## Results: Fermi velocity and degree of spin polarisation near the Fermi level of crystals that contain nickel

The table below lists the Fermi velocity and degree of spin polarisation near the Fermi level of 6 crystals that contain nickel, all calculated with LDA in Quantum ESPRESSO 7.5. Before these calculations, all structures had been relaxed using PBE.

| crystal | mean Fermi velocity (×10⁵ m/s) | degree of spin polarisation (%) |
|---|---|---|
| CrFe2Ni (P4mm) | 2.11 | 2 |
| MnFeNiPt (P4mm) | 1.34 | 3 |
| Ni3Pt (P2/m) | 2.54 | 53 |
| CoNiCu2 (Pmm2) | 2.40 | 64 |
| CoNiCu2 (P3m1) | 3.11 | 64 |
| NiCuPt2 (P-6m2) | 2.67 | 66 |

There is a general tendency here: where the degree of spin polarisation near the Fermi level is higher, the Fermi velocity is usually higher as well. One exception is MnFeNiPt against CrFe2Ni: MnFeNiPt has the higher degree of spin polarisation near the Fermi level (3 % against 2 %), yet its Fermi velocity is lower, at 1.34 ×10⁵ m/s compared with 2.11 ×10⁵ m/s. Of all the entries, CoNiCu2 (P3m1) comes out with the highest Fermi velocity (3.11 ×10⁵ m/s) and MnFeNiPt with the lowest Fermi velocity (1.34 ×10⁵ m/s).